Calculations with BLYP in Quantum ESPRESSO have given us the density of states near the Fermi level and Fermi velocity of 12 crystals of two elements, which are set out in the table below. Structural relaxation had already been carried out with PBEsol before these values were calculated.

| crystal | structure | DOS within 0.2 eV of the Fermi level (states/eV per atom) | mean Fermi velocity (×10⁵ m/s) |
|---|---|---|---|
| NbW3 | P4/mmm | 0.40 | 8.13 |
| TaW2 | Fmmm | 0.44 | 8.11 |
| NbMo3 | P4/mmm | 0.54 | 6.99 |
| Pb3C | P-4m2 | 0.51 | 6.18 |
| FePt | P4/mmm | 0.62 | 5.29 |
| FePd | P4/mmm | 0.64 | 4.78 |
| CoRu | R-3m | 1.33 | 4.25 |
| FeCo | CsCl type | 0.74 | 3.51 |
| MnNi | CsCl type | 0.76 | 3.35 |
| CoRu | CsCl type | 1.76 | 3.12 |
| PdPt3 | Pmmm | 1.78 | 3.06 |
| Ni3Pd | Pmmm | 1.61 | 2.22 |

As the Fermi velocity becomes higher, the density of states near the Fermi level generally becomes lower, though a few crystals may depart from this pattern. Against this trend, NbMo3 combines a higher Fermi velocity than Pb3C (6.99 ×10⁵ m/s versus 6.18 ×10⁵ m/s) with a density of states near the Fermi level that is higher (0.54 states/eV per atom versus 0.51 states/eV per atom). The 3 crystals that contain palladium have a mean density of states near the Fermi level of 1.34 states/eV per atom, against 0.79 states/eV per atom for the remaining ones. The highest density of states near the Fermi level in the table belongs to PdPt3 (1.78 states/eV per atom), and the lowest to NbW3 (0.40 states/eV per atom).